Calculated mean nearest-neighbour distance and density of states near the Fermi level of crystals that contain tellurium

Values of mean nearest-neighbour distance and density of states near the Fermi level are given for 9 crystals that contain tellurium. They were obtained from PBEsol calculations run in VASP 6.6.1.

| crystal | mean nearest-neighbour distance (Å) | DOS within 0.2 eV of the Fermi level (states/eV per atom) |
|---|---|---|
| In2GeTe2S2 (Imm2) | 2.59 | 0.290 |
| ScZn2Te3F (P-6m2) | 2.64 | 0.142 |
| NbPt2Te6 (C2/m) | 2.71 | 0.588 |
| CdHgTeSe (Amm2) | 2.75 | 0.239 |
| Cd4TeSeS2 (Pmmm) | 2.77 | 0.168 |
| Zr2NbTe6 (C2/m) | 2.83 | 0.551 |
| BiAs3Te4Se2 (Imm2) | 2.87 | 0.560 |
| Y2TeSe (R-3m) | 2.88 | 0.433 |
| Cd2Sn2TeSe3 (P4/mmm) | 2.93 | 0.192 |

No clear relation between mean nearest-neighbour distance and density of states near the Fermi level appears in this table. Of the crystals listed, NbPt2Te6 has the highest density of states near the Fermi level (0.588 states/eV per atom) and ScZn2Te3F the lowest (0.142 states/eV per atom).